**Density, maximum zone-centre phonon frequency without LO shift and minimum optical phonon frequency in a set of crystals that contain molybdenum**

Here are 18 crystals that contain molybdenum. For each one the table gives the density, maximum zone-centre phonon frequency without LO shift and minimum optical phonon frequency. These are calculated values, from PBEsol runs in Quantum ESPRESSO.

| crystal | density (g/cm³) | max. phonon at Γ, no LO shift (cm⁻¹) | min. optical phonon at Γ (cm⁻¹) |
|---|---|---|---|
| RuWMo2 (Heusler) | 13.2 | 180.78 | −56.0 |
| WMoN2 (P6_3/mmc) | 12.9 | 589.71 | 81.1 |
| NbWMo2 (Heusler) | 12.3 | 251.00 | 188.8 |
| HfMoN (P3m1) | 11.9 | 576.63 | 139.8 |
| NbRuMo2 (Heusler) | 10.5 | 211.00 | 80.3 |
| NbMo3 (P4/mmm) | 10.0 | 273.78 | 171.6 |
| CuMo (P4/mmm) | 10.0 | 259.70 | 167.2 |
| Nb7Mo (I4/mmm) | 9.0 | 233.05 | 112.3 |
| MoC (WC type) | 8.8 | 614.90 | 550.9 |
| NbMoN (P3m1) | 8.8 | 496.52 | 131.1 |
| TiNbMo2 (Heusler) | 8.8 | 275.23 | 180.3 |
| VMo (Cmmm) | 8.7 | 286.13 | 236.8 |
| RuMoSiC (P3m1) | 8.3 | 593.68 | 101.7 |
| Ba2CaMoO6 (Fm-3m) | 5.8 | 805.65 | −90.4 |
| WMoO6 (P4mm) | 5.6 | 1013.72 | −203.9 |
| SrMoO4 (I4_1/a) | 4.8 | 887.58 | 90.5 |
| Al5Mo (P6_322) | 4.2 | 410.38 | 148.9 |
| KAlMo2O8 (P-3m1) | 3.4 | 999.24 | 40.8 |

Here density and maximum zone-centre phonon frequency without LO shift mostly move in opposite directions. A higher density usually comes with a lower maximum zone-centre phonon frequency without LO shift. WMoN2 is an exception. Its density is higher than that of Nb7Mo (12.9 g/cm³ against 9.0 g/cm³). Yet its maximum zone-centre phonon frequency without LO shift is higher: 589.71 cm⁻¹ against 233.05 cm⁻¹. Read the minus signs with care. A negative entry here is an imaginary frequency, and it tells us that the structure is unstable as it stands.